## Results for single layers that contain sulfur: band gap and effective hole mass

Each of the 8 single layers that contain sulfur below was calculated with PBE in SIESTA 5.4.2, and the table gives the resulting band gap and effective hole mass.

```
crystal,band gap (eV),hole mass (mₑ)
Ge4SeS7,0.496,0.4
Zr3HfS8,1.155,0.3
Hf3Se2S4,0.935,0.2
GaSBr,1.485,0.5
Zr3TiS8,0.705,0.2
Sn4SeS7,1.317,0.5
Hf4SeS7,1.091,0.2
BiSBr,1.630,0.9
```

In most cases a crystal whose effective hole mass is larger than another's also has a band gap that is larger. Compare Ge4SeS7 and Hf4SeS7: the effective hole mass is 0.4 mₑ for Ge4SeS7 and 0.2 mₑ for Hf4SeS7, while the band gap is 0.496 eV and 1.091 eV. So here the larger effective hole mass goes with the smaller band gap. Taking only the 3 crystals that contain hafnium, the mean effective hole mass comes to 0.2 mₑ, against 0.5 mₑ for the remaining ones.